For a first look at crystals that contain ruthenium, the table shows the density, Fermi velocity and volume per atom of 8 of them, as calculated with HSE06 in VASP. The mean atomic mass only depends on which atoms are in the formula, so it is not part of the calculated results.

```
crystal,density (g/cm³),mean Fermi velocity (×10⁵ m/s),mean atomic mass (u),volume per atom (Å³)
TaCo2Ru (P4/mmm),13.269,5.981,100,12.51
NbCo2Ru (P4/mmm),10.400,6.020,78,12.45
AgRu (CsCl type),11.428,6.668,104,15.18
PtRu (CsCl type),16.958,6.835,148,14.50
Co2RuMo (P4/mmm),10.900,7.346,79,11.99
GaRu (CsCl type),10.560,8.160,85,13.43
AlRu (CsCl type),8.104,9.056,64,13.12
Al2Ru (antifluorite),5.272,9.700,52,16.28
```

The Fermi velocity runs from 5.981 ×10⁵ m/s for TaCo2Ru up to 9.700 ×10⁵ m/s for Al2Ru. As a general tendency, the Fermi velocity is lower where the density is higher. The trend is not followed by PtRu and NbCo2Ru. The density of PtRu is higher (16.958 g/cm³, against 10.400 g/cm³ for NbCo2Ru), while the Fermi velocity of PtRu, at 6.835 ×10⁵ m/s, is higher than the 6.020 ×10⁵ m/s of NbCo2Ru. For NbCo2Ru, the density is 10.400 g/cm³ and the Fermi velocity is 6.020 ×10⁵ m/s. For GaRu, the density is close at 10.560 g/cm³, but the Fermi velocity is clearly different at 8.160 ×10⁵ m/s. On average, the Fermi velocity is 6.449 ×10⁵ m/s for the 3 crystals that contain cobalt and 8.084 ×10⁵ m/s for the remaining ones.